For 9 crystals that contain platinum, we calculated the density of states near the Fermi level and mean nearest-neighbour distance with r2SCAN in VASP 6.6.1, and the results are collected in the table below. Whether each of these crystals can actually be made is not established by such calculations. Some are known only on paper.

```
crystal            DOS within 0.2 eV of the Fermi level (states/eV per atom)  mean nearest-neighbour distance (Å)
YPt3 (Cu3Au type)                                                        0.7                                2.898
NiPtRu2Si4 (Pm)                                                          0.2                                2.378
Cu8Pt (I4/mmm)                                                           0.3                                2.515
NiPtRu2 (P-6m2)                                                          1.2                                2.570
CoNiPtSi6 (P3m1)                                                         0.2                                2.308
CuPtMo2 (P4mm)                                                           0.7                                2.637
Pt6Si2Pb (P-6)                                                           0.2                                2.516
PdPtSi2 (P2_1/m)                                                         0.2                                2.427
NiPtSiGe (P2_1/m)                                                        0.4                                2.367
```

At 2.898 Å, the mean nearest-neighbour distance of YPt3 is the largest in the table. That of CoNiPtSi6, 2.308 Å, is the smallest. There is a clear tendency for the density of states near the Fermi level to be higher in crystals whose mean nearest-neighbour distance is larger. Exceptions do occur. Pt6Si2Pb has a larger mean nearest-neighbour distance than NiPtSiGe (2.516 Å against 2.367 Å), yet its density of states near the Fermi level is lower (0.2 states/eV per atom against 0.4 states/eV per atom).